Below are 14 crystals that contain tin. We calculated their net spin moment per atom and density with PBE, using VASP 6.6.1.

```json
[
  {"crystal": "Mn3Fe3Sn2 (P-6m2)", "net moment per atom (μB)": 1.51, "density (g/cm³)": 8.51},
  {"crystal": "Mn5NiGeSn (Amm2)", "net moment per atom (μB)": 1.11, "density (g/cm³)": 8.43},
  {"crystal": "MgMn6Sn6 (P6/mmm)", "net moment per atom (μB)": 1.09, "density (g/cm³)": 7.68},
  {"crystal": "Mn3Cu3Sn2 (P-3m1)", "net moment per atom (μB)": 1.05, "density (g/cm³)": 8.33},
  {"crystal": "Cr3Fe3Sn2 (P-6m2)", "net moment per atom (μB)": 0.90, "density (g/cm³)": 8.18},
  {"crystal": "PrAlSn (I4_1md)", "net moment per atom (μB)": 0.82, "density (g/cm³)": 5.98},
  {"crystal": "MnCu2SnS4 (I-42m)", "net moment per atom (μB)": 0.61, "density (g/cm³)": 4.31},
  {"crystal": "MnCu2SnSe4 (I-42m)", "net moment per atom (μB)": 0.60, "density (g/cm³)": 5.28},
  {"crystal": "LaFePtSn2 (I-4m2)", "net moment per atom (μB)": 0.52, "density (g/cm³)": 9.09},
  {"crystal": "MnCdSn2O6 (R3)", "net moment per atom (μB)": 0.50, "density (g/cm³)": 6.40},
  {"crystal": "MnRuSn4 (I422)", "net moment per atom (μB)": 0.49, "density (g/cm³)": 8.68},
  {"crystal": "ZrRuSn2O6 (R3m)", "net moment per atom (μB)": 0.20, "density (g/cm³)": 6.31},
  {"crystal": "ZnCoNiSn (P4mm)", "net moment per atom (μB)": 0.19, "density (g/cm³)": 9.02},
  {"crystal": "VSn3TeS7 (R3m)", "net moment per atom (μB)": 0.08, "density (g/cm³)": 4.27}
]
```

VSn3TeS7 has the smallest net spin moment per atom of all entries. Mn3Fe3Sn2 has the largest net spin moment per atom. We find no clear link between net spin moment per atom and density in this data. 8 crystals in the table contain manganese. Their mean net spin moment per atom is 0.87 μB. For the others, the mean is 0.45 μB.